Arsenic-doped crystals compared by change in volume per atom and distance to the site's neighbours

Using MACE at the MACE-MPA-0+D3(BJ) level, we computed the change in volume per atom and distance to the site's neighbours of 18 arsenic-doped crystals. The table collects these results.

\begin{tabular}{lrrrr}
\hline
crystal & crystal structure & defect & change in volume (\%) & mean distance to neighbours (Å) \\
\hline
Sn4SeS7 & Pm & As-doped, cell of 24 atoms & 0.065 & 2.69 \\
GaSe & P-6m2 & As-doped, −0.75\% biaxial strain in the (0001) plane, cell of 32 atoms & -0.633 & 2.42 \\
BiVO4 & I4\_1/a & As-doped, cell of 24 atoms & 0.093 & 2.49 \\
Zr2HfSeS5 & P3m1 & As-doped, cell of 36 atoms & -0.156 & 2.73 \\
ZrHfSe4 & P-3m1 & As-doped, cell of 24 atoms & -0.727 & 2.63 \\
Mo4Se7S & R3m & As-doped, cell of 24 atoms & -0.266 & 2.54 \\
Zn3P2 & P4\_2/nmc & As-doped, cell of 40 atoms & 0.742 & 2.43 \\
BaSi2 & Pnma & As-doped, cell of 24 atoms & 0.103 & 2.49 \\
TiC & zinc blende & As-doped, cell of 32 atoms & 2.833 & 2.40 \\
Bi3SbTe5Se & R3m & As-doped, cell of 40 atoms & -0.711 & 2.86 \\
BiSb3Te3Se3 & Cm & As-doped, cell of 30 atoms & -0.853 & 2.96 \\
SnSeS & P3m1 & As-doped, cell of 27 atoms & -0.746 & 2.72 \\
Ga3P3H2 & R3m & As-doped, cell of 32 atoms & 1.563 & 1.52 \\
Mo2TeSe3 & P3m1 & As-doped, cell of 24 atoms & -0.484 & 2.55 \\
C & P6\_3/mmc & As-doped, cell of 72 atoms & 2.310 & 1.79 \\
WMoTe2Se2 & P3m1 & As-doped, cell of 24 atoms & -1.412 & 2.56 \\
Na2PdC2 & P-3m1 & As-doped, cell of 30 atoms & 3.737 & 1.71 \\
NbAlO4 & C2/m & As-doped, cell of 48 atoms & 0.796 & 2.47 \\
\hline
\end{tabular}

Crystals with a larger change in volume per atom mostly have a smaller distance to the site's neighbours, although this is a tendency rather than a strict rule. As-doped Sn4SeS7 and As-doped GaSe go against this. The change in volume per atom is larger for As-doped Sn4SeS7 (0.065 %) than for As-doped GaSe (-0.633 %), whereas the distance to the site's neighbours of As-doped Sn4SeS7, 2.69 Å, is larger than that of As-doped GaSe, 2.42 Å. If we take only the 3 crystals that contain carbon, we find a mean distance to the site's neighbours of 1.97 Å, compared with 2.54 Å for all others. No crystal in the table exceeds As-doped BiSb3Te3Se3 in distance to the site's neighbours (2.96 Å), and none falls below As-doped Ga3P3H2 (1.52 Å).